## Density, elastic constant C33 and minimum optical phonon frequency of crystals that contain zirconium

Here are 10 crystals that contain zirconium. The columns show density, elastic constant C33 and minimum optical phonon frequency. These are calculated values. The method is SevenNet-0, and the program is SevenNet. The atomic mass values are not results of the calculations. They follow from the composition in the formula.

```
crystal,structure,density (g/cm³),C33 (GPa),mean atomic mass (u),min. optical phonon at Γ (cm⁻¹)
ZrHfN2,P4/nmm,10.299,386.34,74.4,75
Zr2HfSiO8,I-4,6.530,297.89,43.1,62
ZrHfGe2O8,I-4,7.032,296.33,45.2,128
ZrTaC,R3m,10.199,280.88,94.7,141
MgZrCdGeO6,R3,5.681,240.64,39.7,92
ZrHfGe2,P4/mmm,8.423,228.12,103.7,45
YZr3HfAlN2,P3m1,6.815,195.53,74.5,41
Zr3HfS8,I-42m,4.737,154.62,59.1,43
Ca2ZrTiO6,P4mm,3.691,48.09,31.5,90
BaZrTe3,P6_3/mmc,5.896,42.04,122.3,-30
```

Compare the density with the elastic constant C33. Crystals with a higher density mostly have a higher elastic constant C33 too. This is a tendency, not a rule. An exception is ZrHfGe2 compared with Zr2HfSiO8. Its density is higher: 8.423 g/cm³ versus 6.530 g/cm³. Its elastic constant C33 is lower: 228.12 GPa versus 297.89 GPa.

Among these crystals, ZrHfN2 has the highest elastic constant C33. BaZrTe3 has the lowest one. Group the crystals by whether they contain hafnium. The 6 that do average 259.81 GPa in elastic constant C33. The others average 152.91 GPa. The table lists frequencies as negative numbers in some rows. By convention, a negative value marks an imaginary frequency. So the structure is not stable in this form.